### Mean nearest-neighbour distance and surface energy for films that contain ruthenium

The table below covers 10 films that contain ruthenium. For each one it gives the mean nearest-neighbour distance and surface energy as I computed them with PBE in SIESTA.

```
crystal          crystal structure    film  mean nearest-neighbour distance (Å)  surface energy (J/m²)
RhRu(11-20)                   R-3m   8.0 Å                                2.581                   2.77
NiRu(10-10)                   R-3m   6.0 Å                                2.501                   2.74
In3Ru(001)                P4_2/mnm   7.2 Å                                2.733                   1.28
IrRu(110)                   P4/mmm   9.5 Å                                2.647                   3.35
Cu2Ru(001)                  I4/mmm  11.6 Å                                2.558                   1.98
AlRu(110)                CsCl type   4.2 Å                                2.598                   2.50
RuSi(001)                    P2_13   7.0 Å                                2.442                   2.24
HgRu2Si(110)                P4/mmm   4.1 Å                                2.583                   1.92
NiPd2RuGe2(100)             P4/nmm   7.3 Å                                2.486                   1.43
NiCuRu2(11-20)                R-3m   5.2 Å                                2.499                   2.60
```

I get the largest mean nearest-neighbour distance for In3Ru(001), 2.733 Å, and the smallest mean nearest-neighbour distance for RuSi(001), 2.442 Å. The surface energy tells you little about the mean nearest-neighbour distance in this table. I don't see a consistent pattern.